### Numerical experiment: effective electron mass and minimum direct gap of crystals of three elements

In this experiment 18 crystals of three elements were calculated with LDA in GPAW, and their effective electron mass and minimum direct gap are set out below. Structural relaxation preceded these calculations and was done with PBEsol. The mean atomic mass is fixed by the composition and is not an outcome of the calculations.

<table>
<tr><th>crystal</th><th>structure</th><th>electron mass (mₑ)</th><th>mean atomic mass (u)</th><th>minimum direct gap (eV)</th></tr>
<tr><td>TiZnO3</td><td>C2/m</td><td>1.436</td><td>32</td><td>3.5</td></tr>
<tr><td>ZnSn5O6</td><td>Cm</td><td>0.613</td><td>63</td><td>1.0</td></tr>
<tr><td>NaAg3S2</td><td>Ibam</td><td>0.602</td><td>68</td><td>1.5</td></tr>
<tr><td>Li3BiO4</td><td>Pmn2_1</td><td>0.472</td><td>37</td><td>1.3</td></tr>
<tr><td>MgAl2O4</td><td>spinel</td><td>0.380</td><td>20</td><td>5.2</td></tr>
<tr><td>SnSb2O6</td><td>P-31m</td><td>0.356</td><td>51</td><td>1.4</td></tr>
<tr><td>Mg2GeO4</td><td>I-42d</td><td>0.351</td><td>26</td><td>3.3</td></tr>
<tr><td>Al3GaO6</td><td>Cm</td><td>0.345</td><td>25</td><td>3.3</td></tr>
<tr><td>Si4SnC5</td><td>P3m1</td><td>0.333</td><td>29</td><td>2.4</td></tr>
<tr><td>ScInO3</td><td>R3m</td><td>0.295</td><td>42</td><td>2.2</td></tr>
<tr><td>K2SnSe3</td><td>P-1</td><td>0.287</td><td>72</td><td>1.4</td></tr>
<tr><td>MgZnO2</td><td>Pmc2_1</td><td>0.271</td><td>30</td><td>2.1</td></tr>
<tr><td>Rb4HgP2</td><td>R-3m</td><td>0.267</td><td>86</td><td>0.8</td></tr>
<tr><td>MgPbS2</td><td>Pmmn</td><td>0.264</td><td>74</td><td>1.4</td></tr>
<tr><td>Na2ZnSe2</td><td>Ibam</td><td>0.167</td><td>54</td><td>1.7</td></tr>
<tr><td>Na2CdSe2</td><td>Ibam</td><td>0.155</td><td>63</td><td>1.1</td></tr>
<tr><td>MgZnSe2</td><td>R3m</td><td>0.118</td><td>62</td><td>1.5</td></tr>
<tr><td>Zn3CdSe4</td><td>P-43m</td><td>0.071</td><td>78</td><td>0.8</td></tr>
</table>

A mean minimum direct gap of 2.6 eV is found for the 9 crystals that contain oxygen, and of 1.4 eV for the rest. Sorting the table by mean atomic mass shows the minimum direct gap decreasing for the most part. NaAg3S2 and Li3BiO4 do not fit the pattern. With 68 u, NaAg3S2 has a higher mean atomic mass than Li3BiO4 with 37 u, yet the minimum direct gap of NaAg3S2 (1.5 eV) is larger than that of Li3BiO4 (1.3 eV).